Below are 10 crystals of space group Pmm2 that contain copper with their Debye temperature, minimum optical phonon frequency and Young's modulus. I computed every value in UPET 0.3.1 at the PET-OMat-S level.

\begin{tabular}{lrrr}
\hline
crystal & elastic Debye temperature (K) & min. optical phonon at Γ (cm⁻¹) & Young's modulus (GPa) \\
\hline
CoCuRu2 & 426.47 & 115.90 & 246.59 \\
Co3Ni3Cu2 & 438.97 & 113.17 & 203.87 \\
MnCuAuPt & 264.77 & 79.47 & 144.62 \\
CoCu5AgPt & 294.88 & 87.93 & 126.15 \\
In2Ni3Cu3 & 310.19 & 94.17 & 120.41 \\
InCu6Bi & 250.64 & 66.60 & 88.64 \\
CoCuAg2 & 249.14 & 71.90 & 86.49 \\
AlCu6Bi & 245.95 & 63.72 & 77.37 \\
In3Cu2Au2Sn & 179.48 & 30.65 & 58.34 \\
GaCu6Bi & 205.14 & 53.30 & 58.23 \\
\hline
\end{tabular}

Of all the crystals here, CoCuRu2 has the highest Young's modulus (246.59 GPa) and GaCu6Bi the lowest Young's modulus (58.23 GPa). Most crystals with a higher minimum optical phonon frequency also come out with a higher Young's modulus.

Against this tendency, the Young's modulus of In2Ni3Cu3 (120.41 GPa) is lower than that of MnCuAuPt (144.62 GPa), although In2Ni3Cu3 has a higher minimum optical phonon frequency (94.17 cm⁻¹ against 79.47 cm⁻¹). The mean Young's modulus comes to 165.78 GPa over the 4 crystals that contain cobalt, and to 91.27 GPa over all others.